We calculated the band gap and mean nearest-neighbour distance of 16 crystals of space group P3m1 with r2SCAN+D3(BJ)-ATM, using the unnamed code, and collect the values below. Mean atomic masses are taken from the formulas and do not depend on the calculations.

| crystal | band gap (eV) | mean atomic mass (u) | mean nearest-neighbour distance (Å) |
|---|---|---|---|
| SiSn7 | 0.000 | 107.38 | 2.7365 |
| TiSn2Se3S3 | 0.510 | 68.71 | 2.5724 |
| In3Sb2As | 0.000 | 110.48 | 2.7389 |
| GaCuO2 | 0.000 | 41.32 | 1.8876 |
| MgCd2SeS2 | 1.686 | 65.37 | 2.5186 |
| LaAgTeO | 0.000 | 97.59 | 2.4526 |
| Al2GaSb3 | 0.932 | 81.49 | 2.6543 |
| Mo2Se3S | 0.859 | 76.81 | 2.4870 |
| ReW3Se3S5 | 0.000 | 94.58 | 2.4440 |
| HfSn2Se3S3 | 0.990 | 83.22 | 2.6128 |
| Si5SnC6 | 1.059 | 27.60 | 1.8912 |
| Al3Sb2As | 0.720 | 66.56 | 2.5636 |
| B3Sb2As | 0.531 | 58.48 | 2.1675 |
| TiPBr | 1.417 | 52.91 | 2.4921 |
| Ga3Sb2As | 0.000 | 87.94 | 2.5519 |
| TaSiC2 | 0.000 | 58.26 | 1.9563 |

In most pairs of crystals, the one with the larger mean nearest-neighbour distance also has the higher mean atomic mass. Compare TiSn2Se3S3 and LaAgTeO: the mean nearest-neighbour distance is 2.5724 Å for TiSn2Se3S3 and 2.4526 Å for LaAgTeO, while the mean atomic mass is 68.71 u and 97.59 u. Against the tendency, the mean atomic mass of TiSn2Se3S3 is lower. Likewise, Al3Sb2As has a larger mean nearest-neighbour distance than ReW3Se3S5 (2.5636 Å against 2.4440 Å), and still its mean atomic mass is lower: 66.56 u for Al3Sb2As, 94.58 u for ReW3Se3S5. At the top of the mean nearest-neighbour distance range stands In3Sb2As with 2.7389 Å. At the bottom stands GaCuO2 with 1.8876 Å. The mean nearest-neighbour distance does not vary monotonically in the series B3Sb2As 2.1675 Å, Al3Sb2As 2.5636 Å, Ga3Sb2As 2.5519 Å, In3Sb2As 2.7389 Å, in which only one element changes down a group.